The table lists the density, volume per atom and minimum direct gap of 6 crystals that contain magnesium, calculated with PBE in VASP.

```
crystal,structure,density (g/cm³),volume per atom (Å³),minimum direct gap (eV)
Y2Mg3Bi4,P-43m,5.303,37.81,1.236
Mg2Zn2Te3Se,Pmm2,4.408,30.19,1.277
Mg3Zn2Hg3S8,C2/m,5.132,21.48,1.582
MgZn4SeS4,R3m,3.825,21.40,1.705
Mg8SeS7,P3m1,2.198,23.50,2.615
MgS,wurtzite,2.031,23.04,3.385
```

The table shows a tendency for the density to decrease as the minimum direct gap increases. Compare Mg3Zn2Hg3S8 with Mg2Zn2Te3Se: Mg3Zn2Hg3S8 has the larger minimum direct gap (1.582 eV versus 1.277 eV) but the higher density (5.132 g/cm³ versus 4.408 g/cm³).

Since PBE usually gives slightly larger volumes than measured, the calculated densities tend to be slightly low.